## Table of Poisson's ratio, density and band gap for crystals of three elements

The table covers 15 crystals of three elements. Each row gives the Poisson's ratio, density and band gap as calculated with rSCAN in VASP 6.6.1.

| crystal | Poisson's ratio | density (g/cm³) | band gap (eV) |
|---|---|---|---|
| HfPtGe (half-Heusler) | 0.319 | 12.876 | 1.289 |
| HfPtSi (half-Heusler) | 0.315 | 11.975 | 1.450 |
| HfNF (half-Heusler) | 0.321 | 10.515 | 4.412 |
| HfPbO3 (cubic perovskite) | 0.276 | 10.337 | 2.933 |
| TiPtGe (half-Heusler) | 0.308 | 9.958 | 1.056 |
| Ti3AuC (Pm-3m) | 0.229 | 8.120 | 0.000 |
| Pb2TeS (P4/mmm) | 0.260 | 7.705 | 0.273 |
| HfSiC2 (P3m1) | 0.323 | 7.343 | 1.525 |
| MgCdO2 (P4/mmm) | 0.291 | 6.050 | 1.030 |
| Ge4Se3S (Pm-3m) | 0.189 | 5.380 | 0.000 |
| YScN2 (P4/mmm) | 0.194 | 5.130 | 0.419 |
| MgBe2As2 (P-3m1) | 0.238 | 4.034 | 0.793 |
| Al4SbAs3 (P-43m) | 0.252 | 3.861 | 1.062 |
| Si4GeSn (I-4m2) | 0.218 | 3.694 | 0.430 |
| MgBe2P2 (P-3m1) | 0.221 | 2.444 | 1.024 |

There is a tendency for the Poisson's ratio to be higher where the band gap is larger. The trend breaks for MgBe2P2 and Pb2TeS. Although MgBe2P2 has the larger band gap of the two (1.024 eV and 0.273 eV), its Poisson's ratio is lower, at 0.221 against 0.260. The trend also fails for HfPbO3 and HfPtGe. For HfPbO3 the band gap is 2.933 eV, against 1.289 eV for HfPtGe, so its band gap is larger. Its Poisson's ratio, however, is lower: 0.276 compared with 0.319.